**Point defects in crystals that contain carbon: density of states near the Fermi level, distance to the site's neighbours and change in volume per atom**

The data set covers 13 point defects in crystals that contain carbon. For each crystal it gives density of states near the Fermi level, distance to the site's neighbours and change in volume per atom, calculated with r2SCAN+rVV10 using the unnamed plane-wave code.

```
crystal    crystal structure                      defect  DOS within 0.4 eV of the Fermi level (states/eV per atom)  mean distance to neighbours (Å)  change in volume (%)
Cr23C6                 Fm-3m   V-doped, cell of 29 atoms                                                        0.8                            2.553                 0.456
Ti7C3N4                  R3m                       25% S                                                        0.4                            2.508                 7.788
Zr5Al2C3                R-3m   N-doped, cell of 30 atoms                                                        0.3                            2.305                -0.682
TaMoC2                 P-6m2   O-doped, cell of 48 atoms                                                        0.4                            2.253                -0.168
Ga2CO                    R3m   F-doped, cell of 28 atoms                                                        0.1                            2.251                 2.219
WC                   WC type   O-doped, cell of 36 atoms                                                        0.1                            2.226                -0.035
Ta4NbC4                 I4/m   N-doped, cell of 36 atoms                                                        0.3                            2.220                -0.360
Ti3VAl2C2               P3m1  Hf-doped, cell of 32 atoms                                                        0.4                            2.201                 1.293
NbC                rock salt  Cr-doped, cell of 32 atoms                                                        0.4                            2.189                -0.888
Ti7TaC4                  R3m   W-doped, cell of 48 atoms                                                        0.6                            2.088                -0.735
GeSn6C5                 P3m1                    16.7% Ga                                                        0.1                            2.077                -3.780
W2C                    P-31m  Cr-doped, cell of 27 atoms                                                        0.6                            2.009                -1.056
Nb2Si3C5                P3m1   N-doped, cell of 40 atoms                                                        0.3                            1.975                -0.441
```

The distance to the site's neighbours ranges from 1.975 Å for N-doped Nb2Si3C5 to 2.553 Å for V-doped Cr23C6. Crystals with a larger change in volume per atom mostly have a larger distance to the site's neighbours as well. Hf-doped Ti3VAl2C2 and N-doped Zr5Al2C3 run against this tendency. The change in volume per atom of Hf-doped Ti3VAl2C2 is larger, at 1.293 % against -0.682 %. Yet its distance to the site's neighbours is smaller, at 2.201 Å against 2.305 Å.